Here you'll find 17 sheets that contain tellurium. For each, the mean nearest-neighbour distance and layer spacing were calculated with r2SCAN+D3(BJ) in VASP.

| crystal | form | mean nearest-neighbour distance (Å) | layer spacing (Å) |
|---|---|---|---|
| Al8Te2Se3S3 | 2 layers | 2.4228 | 8.303 |
| Ga2TeSe | 3 layers | 2.4967 | 8.287 |
| MoTeS | 3 layers | 2.5189 | 6.608 |
| Hf2TeSeS2 | 2 layers | 2.6113 | 6.306 |
| WMoTe2Se2 | 3 layers | 2.6135 | 6.790 |
| GaTlTeSe | 3 layers | 2.6585 | 8.412 |
| TiSnTe2Se2 | 2 layers | 2.6640 | 6.522 |
| ZnSnTe2 | parallel, Te over a hollow | 2.7061 | 8.443 |
| HfTeSe | 5 layers | 2.7353 | 6.495 |
| HfTe5 | 2 layers | 2.8825 | 7.395 |
| Sb2TeSe2 | 3 layers | 2.9045 | 9.911 |
| BiSbTe2S | parallel, Te over Te | 2.9262 | 10.041 |
| ScSbTe3 | turned 180°, Te over Sb | 2.9323 | 10.395 |
| Bi2TeSe2 | turned 180°, Se over Te | 2.9392 | 10.070 |
| MnBi2Te4 | 2 layers | 2.9863 | 13.857 |
| Bi2Te2S | turned 180°, Te over Te | 3.0146 | 11.077 |
| BiSb3Te6 | 2 layers | 3.0153 | 10.412 |

The largest mean nearest-neighbour distance in the table belongs to BiSb3Te6, at 3.0153 Å, and the smallest mean nearest-neighbour distance belongs to Al8Te2Se3S3, at 2.4228 Å. The layer spacing and the mean nearest-neighbour distance mostly move together, so a larger layer spacing usually means a larger mean nearest-neighbour distance. Al8Te2Se3S3 and HfTeSe go against the trend. With 8.303 Å against 6.495 Å, Al8Te2Se3S3 has the larger layer spacing, yet its mean nearest-neighbour distance of 2.4228 Å is smaller than the 2.7353 Å of HfTeSe.